Listed below are the band gap and volume per atom of 12 crystals that contain aluminium, as calculated with PBE+D3(BJ) in VASP.

\begin{tabular}{lrr}
\hline
crystal & band gap (eV) & volume per atom (Å³) \\
\hline
Mg3Al2N4 (C2/c) & 2.9 & 10.7 \\
GdAlO3 (P3m1) & 2.3 & 12.3 \\
AlCuTe2 (I-42d) & 1.2 & 26.9 \\
AlCuBr4 (C2/m) & 1.2 & 24.4 \\
Al2TeSe (Cm) & 0.9 & 27.7 \\
GaAlAs2 (R3m) & 0.9 & 22.9 \\
AlGa2As3 (P3m1) & 0.8 & 22.9 \\
LiAlGe (I4\_1md) & 0.0 & 20.1 \\
Al5InAs3N3 (P3m1) & 0.0 & 16.3 \\
ZnAlCd (P4mm) & 0.0 & 18.3 \\
Al2B4P3N3 (Cm) & 0.0 & 12.7 \\
Al2SbAs (P4mm) & 0.0 & 23.2 \\
\hline
\end{tabular}

The volume per atom is largest for Al2TeSe (27.7 Å³) and smallest for Mg3Al2N4 (10.7 Å³). In this table, the band gap and the volume per atom show no clear relation. Among the entries, 3 crystals contain nitrogen. Their volume per atom averages 13.2 Å³, and that of the other crystals 22.1 Å³.